I calculated the mean nearest-neighbour distance, Young's modulus, bulk modulus and Poisson's ratio of 9 crystals that contain oxygen with PET-MAD-S 1.6, using UPET, and the values are collected in the table below.

```
crystal,mean nearest-neighbour distance (Å),Young's modulus (GPa),bulk modulus (GPa),Poisson's ratio
SrMoO3 (cubic perovskite),2.150,202,173,0.31
W2S3O3 (Fmmm),2.068,160,158,0.33
Cd2Bi2O7 (C2/m),2.053,60,66,0.35
CuO (zinc blende),1.935,48,170,0.45
ZrHfGe2O8 (I-4),1.832,261,228,0.31
Zr3GeO8 (Pmmm),2.019,252,214,0.30
HfWO4 (Pc),2.033,240,226,0.32
Cu2O (Pn-3m),1.837,27,128,0.46
HfGeO4 (Cmmm),1.927,325,237,0.27
```

There is a loose tendency for crystals with a higher bulk modulus to have a higher Young's modulus too. Compare CuO with W2S3O3. The bulk modulus of CuO is 170 GPa, that of W2S3O3 158 GPa, but the Young's modulus of CuO, 48 GPa, is lower than that of W2S3O3, 160 GPa. Of all the crystals here, HfGeO4 has the highest bulk modulus, 237 GPa, and Cd2Bi2O7 the lowest bulk modulus, 66 GPa.